The table below lists the elastic constant C44 and volume per atom of 11 crystals of three elements, calculated with PET-OMAD-S in UPET.

| crystal | structure | C44 (GPa) | volume per atom (Å³) |
|---|---|---|---|
| In2SbAs | P3m1 | 18 | 31.384 |
| ZrSn3Se8 | R-3m | 19 | 25.999 |
| GeSn4C | P3m1 | 17 | 25.680 |
| HgRhPb4 | I422 | 11 | 24.534 |
| Si3Ge3Sn2 | R3m | 27 | 24.370 |
| KLuS2 | R-3m | 28 | 24.069 |
| CsW2N6 | Fd-3m | 38 | 16.944 |
| LiCd2Pt | Heusler | 56 | 16.725 |
| Nb5Al2C3 | R-3m | 133 | 13.705 |
| ScInN2 | P4/nmm | 120 | 11.872 |
| MgSiO3 | R-3 | 103 | 8.849 |

Of all entries, In2SbAs shows the largest volume per atom, 31.384 Å³, and MgSiO3 the smallest, 8.849 Å³. The data indicate an inverse tendency: where the volume per atom is larger, the elastic constant C44 is mostly lower. Not all crystals follow this pattern. The volume per atom is larger for In2SbAs (31.384 Å³) than for HgRhPb4 (24.534 Å³), whereas the elastic constant C44 of In2SbAs (18 GPa) is higher than that of HgRhPb4 (11 GPa). Averaged over the 3 crystals that contain tin, the volume per atom is 25.350 Å³, and over the others 18.510 Å³.